Crystals of three elements and their calculated band gap and maximum atomic spin moment

For this numerical experiment the band gap and maximum atomic spin moment of 9 crystals of three elements were calculated with HSE06, using VASP, and the results are collected in the following table. The crystal structures were taken from an earlier relaxation with r2SCAN.

| crystal | structure | band gap (eV) | max. spin moment of an atom (μB) |
|---|---|---|---|
| Ti3WO8 | C2/m | 0.00 | 1.05 |
| Mg3NiO4 | Pm-3m | 5.05 | 1.64 |
| VInO3 | R3c | 2.08 | 1.87 |
| NbCo2Pt | Heusler | 0.00 | 2.00 |
| Li2MnN2 | P-3m1 | 1.98 | 3.14 |
| Mn2AlCo | F-43m | 0.00 | 3.74 |
| BaFeO3 | cubic perovskite | 0.00 | 3.77 |
| MnNi2O4 | spinel | 0.00 | 3.79 |
| Mn3TeO6 | R-3 | 2.01 | 4.59 |

The values of maximum atomic spin moment give no useful indication of the band gap within this set of crystals.